# Table of mean nearest-neighbour distance, energy above the bulk, effective electron mass and electron affinity for sheets that contain tellurium

Calculated values (r2SCAN+D3(BJ), VASP 6.6.1) of the mean nearest-neighbour distance, energy above the bulk, effective electron mass and electron affinity for 10 sheets that contain tellurium follow.

```
crystal,form,mean nearest-neighbour distance (Å),energy above the bulk (J/m²),electron mass (mₑ),electron affinity (eV)
InTe,3 layers,2.81,0.24,0.311,4.1
Ga2TeSe,2 layers,2.50,0.27,0.150,4.1
HgPbTe2,single layer,2.89,0.27,0.077,4.7
BiSbTe3,single layer,3.01,0.32,0.111,4.2
BiSb5Te9,single layer,3.02,0.32,0.111,4.2
Bi2Te3,2 layers,3.10,0.32,0.100,4.4
CrGeTe3,single layer,2.58,0.33,0.341,4.4
BiSbTeSe2,single layer,2.90,0.33,0.115,4.6
Sb2Te3,single layer,3.03,0.33,0.111,4.1
Sb2TeSe2,single layer,2.87,0.35,0.117,4.6
```

Effective electron mass ranges from 0.077 mₑ for HgPbTe2 to 0.341 mₑ for CrGeTe3. The tendency is clear but not strict: a larger mean nearest-neighbour distance usually means a smaller effective electron mass.

An exception: BiSb5Te9, with mean nearest-neighbour distance 3.02 Å, has an effective electron mass of 0.111 mₑ, while HgPbTe2, with mean nearest-neighbour distance 2.89 Å, has 0.077 mₑ. So BiSb5Te9 has the larger mean nearest-neighbour distance, but its effective electron mass is larger. The mean effective electron mass is 0.113 mₑ among the 5 crystals that contain antimony and 0.196 mₑ among the rest.